For 14 films that contain carbon, the surface energy and work function were calculated with PBE using GPAW 26.7.0, and the results are given below.

```
crystal        crystal structure    film  surface energy (J/m²)  work function (eV)
Fe3C2(110)                I4/mmm   4.0 Å                  0.757                4.85
Hf3TiCN3(110)               P4mm   9.0 Å                  1.431                2.51
TaNb2C3(010)                Immm   4.5 Å                  1.621                3.32
Mo6C5(110)                  C2/m   4.4 Å                  2.176                3.93
WMoC(100)                  I-4m2   6.5 Å                  2.212                4.36
Ta2VCN2(010)                Amm2   4.5 Å                  3.197                4.04
Ti2CN(10-10)               P-3m1   5.2 Å                  2.286                2.96
TaSiC2(11-20)               P3m1   9.7 Å                  1.824                3.98
ZrTaC2(110)               P4/mmm   4.6 Å                  1.668                3.08
NbSiC2(11-20)             P6_3mc   8.0 Å                  1.680                3.82
WSiC2(10-10)              P6_3mc  10.8 Å                  1.522                4.31
ZrSiC2(010)               Pmc2_1  12.5 Å                  1.849                3.34
SiC(11-20)                  R-3m   4.6 Å                  2.241                4.37
TiC(001)               rock salt  10.8 Å                  1.620                4.57
```

Here the work function shows no consistent relation to the surface energy. Ta2VCN2(010) has the highest surface energy, 3.197 J/m², while Fe3C2(110) has the lowest, 0.757 J/m². Of the crystals, 3 contain nitrogen. Their mean surface energy is 2.305 J/m², compared with 1.743 J/m² for the remainder.